Table of distance to the site's neighbours and change in volume per atom for molybdenum-doped crystals

The table lists the distance to the site's neighbours and change in volume per atom of 12 molybdenum-doped crystals, calculated with CHGNet 0.3.0 in the chgnet package.

| crystal | crystal structure | defect | mean distance to neighbours (Å) | change in volume (%) |
|---|---|---|---|---|
| TaAl3 | I4/mmm | Mo-doped, cell of 36 atoms | 2.7641 | -0.543 |
| Hf2TiC3 | P-3m1 | Mo-doped, cell of 24 atoms | 2.2234 | -0.213 |
| PbS | rock salt | Mo-doped, cell of 32 atoms | 2.5407 | -2.781 |
| Al2O3 | R-3c | Mo-doped, cell of 40 atoms | 2.1240 | 3.161 |
| In3BiO6 | R3 | Mo-doped, cell of 30 atoms | 2.1824 | -0.116 |
| TaNO | P2_1/c | Mo-doped, cell of 24 atoms | 2.1107 | 0.029 |
| PbTe | rock salt | Mo-doped, cell of 32 atoms | 2.8935 | -1.767 |
| Nb2InC | P6_3/mmc | Mo-doped, cell of 32 atoms | 2.1757 | -0.681 |
| SrTiO3 | I4/mcm | Mo-doped, cell of 40 atoms | 2.7472 | -1.200 |
| La2BiO2 | I4/mmm | Mo-doped, cell of 25 atoms | 3.8440 | -3.328 |
| Cu2ZnSnS4 | I-4 | Mo-doped, cell of 40 atoms | 2.2931 | -1.081 |
| TiTa2NiO8 | Imm2 | Mo-doped, cell of 36 atoms | 1.9987 | -0.178 |

- The largest distance to the site's neighbours belongs to Mo-doped La2BiO2 (3.8440 Å) and the smallest to Mo-doped TiTa2NiO8 (1.9987 Å).
- On the whole, the distance to the site's neighbours is smaller where the change in volume per atom is larger.
- Mo-doped TaAl3 and Mo-doped PbS go against this: Mo-doped TaAl3 has the larger change in volume per atom (-0.543 % against -2.781 %), yet its distance to the site's neighbours is larger (2.7641 Å against 2.5407 Å).